Computed elastic constant C33, Poisson's ratio, Young's modulus and minimum optical phonon frequency, crystals of three elements

For 13 crystals of three elements, the table gives the elastic constant C33, Poisson's ratio, Young's modulus and minimum optical phonon frequency as calculated with PET-OMAD-S in UPET.

\begin{tabular}{lrrrr}
\hline
crystal & C33 (GPa) & Poisson's ratio & Young's modulus (GPa) & min. optical phonon at Γ (cm⁻¹) \\
\hline
CaIn2Sn (P4/mmm) & 68 & 0.2884 & 56.9 & 69 \\
Ti2TaRu3 (P4/mmm) & 342 & 0.3203 & 236.3 & 94 \\
CdGeP2 (I-42d) & 94 & 0.2986 & 86.5 & 58 \\
NaTiS2 (R-3m) & 103 & 0.2452 & 97.1 & 152 \\
CuBSe2 (P3m1) & 207 & 0.3740 & 64.9 & 84 \\
AlCuPt2 (P4/mmm) & 259 & 0.3131 & 222.9 & 98 \\
AlPt5P (P4/mmm) & 343 & 0.3479 & 210.4 & 67 \\
ReMoO6 (P6/mmm) & 543 & 0.2454 & 270.9 & -108 \\
GaAl3N4 (P-4m2) & 275 & 0.2575 & 278.4 & 177 \\
ScCuS2 (P3m1) & 155 & 0.3102 & 104.8 & 112 \\
CuBS2 (I-42d) & 168 & 0.2785 & 161.8 & 102 \\
TiAlCu (P3m1) & 221 & 0.3657 & 89.4 & 101 \\
TaNbB2 (P4/mmm) & 525 & 0.2161 & 398.8 & 179 \\
\hline
\end{tabular}

The table places TaNbB2 at one end of the Young's modulus range, with 398.8 GPa, and CaIn2Sn at the other, with 56.9 GPa. The table shows a tendency for Young's modulus and elastic constant C33 to rise together. Compare NaTiS2 with CuBSe2: NaTiS2 has the higher Young's modulus, 97.1 GPa against 64.9 GPa, while its elastic constant C33 of 103 GPa is lower than the 207 GPa of CuBSe2. We list imaginary phonon frequencies as negative numbers here. Any negative entry shows that the structure is unstable in this form.